**Calculated band gap and mean nearest-neighbour distance for crystals that contain aluminium**

The 14 crystals that contain aluminium in this table are compared by band gap and mean nearest-neighbour distance. The calculations used PBE+D3(BJ) and were run in VASP 6.6.1. The mean atomic mass is obtained from the formula alone and is not an outcome of the calculations.

| crystal | structure | band gap (eV) | mean nearest-neighbour distance (Å) | mean atomic mass (u) |
|---|---|---|---|---|
| Al2B4PN5 | P-3m1 | 0.000 | 1.81 | 17 |
| Al2B4AsN5 | P-3m1 | 0.000 | 1.82 | 20 |
| LiAlNCl | R3m | 4.296 | 2.13 | 21 |
| AlB2P3 | P-3m1 | 0.000 | 2.01 | 24 |
| Al2B4SbN5 | P-3m1 | 0.000 | 1.86 | 24 |
| NaAlSi | P4/nmm | 0.000 | 2.71 | 26 |
| AlB5Sb3N3 | C2 | 0.470 | 1.69 | 41 |
| Al2SeS | P-3m1 | 1.221 | 2.38 | 41 |
| AlAs | zinc blende | 1.442 | 2.45 | 51 |
| Al3SbAsP | P3m1 | 0.475 | 2.45 | 51 |
| Al2B2Sb3P | P-6m2 | 0.000 | 2.45 | 59 |
| Ba2AlAuCl8 | P4mm | 0.000 | 2.65 | 65 |
| ScAlTeSe2 | R3m | 0.519 | 2.66 | 71 |
| AlIn4SbP4 | I-4 | 0.820 | 2.49 | 73 |

Sorted by mean nearest-neighbour distance, the crystals fall roughly into the same order by mean atomic mass. A larger mean nearest-neighbour distance usually comes with a higher mean atomic mass. NaAlSi and Al2B2Sb3P run against this tendency. Although the mean nearest-neighbour distance of NaAlSi is larger, 2.71 Å as against 2.45 Å, its mean atomic mass (26 u) is lower than that of Al2B2Sb3P (59 u). The mean nearest-neighbour distance increases at each step of the series Al2B4PN5 1.81 Å, Al2B4AsN5 1.82 Å, Al2B4SbN5 1.86 Å, in which only one element changes, moving down a group of the periodic table.